### Densities of states near the Fermi level for a set of crystals that contain arsenic

We calculated the densities of states near the Fermi level for 10 crystals that contain arsenic and collected the results in the table below. The method was PBEsol, and the program was Quantum ESPRESSO. The column with the mean atomic mass was taken from the formulas, not from the calculations.

```
crystal      structure  mean atomic mass (u)  DOS within 0.2 eV of the Fermi level (states/eV per atom)
Cd4CuAs3         P-6m2                 92.24                                                       0.32
RuPbAsP           P3m1                103.54                                                       0.54
SrMn2As2         P-3m1                 69.47                                                       0.76
FeAs       zinc blende                 65.38                                                       0.84
Li2Cd2AsN          R3m                 54.60                                                       0.10
Ga4Sb3As          P3m1                 89.89                                                       0.04
Al3InAsN3           Pm                 39.09                                                       0.08
GaSb2As2P         Imm2                 82.34                                                       0.27
SrCo2As2        I4/mmm                 71.07                                                       0.72
Cu2As           P4/nmm                 67.34                                                       0.34
```

We also compared the mean atomic mass with the density of states near the Fermi level, but in this table the two showed no clear relation. Of all the crystals, FeAs had the highest density of states near the Fermi level (0.84 states/eV per atom), while Ga4Sb3As had the lowest (0.04 states/eV per atom).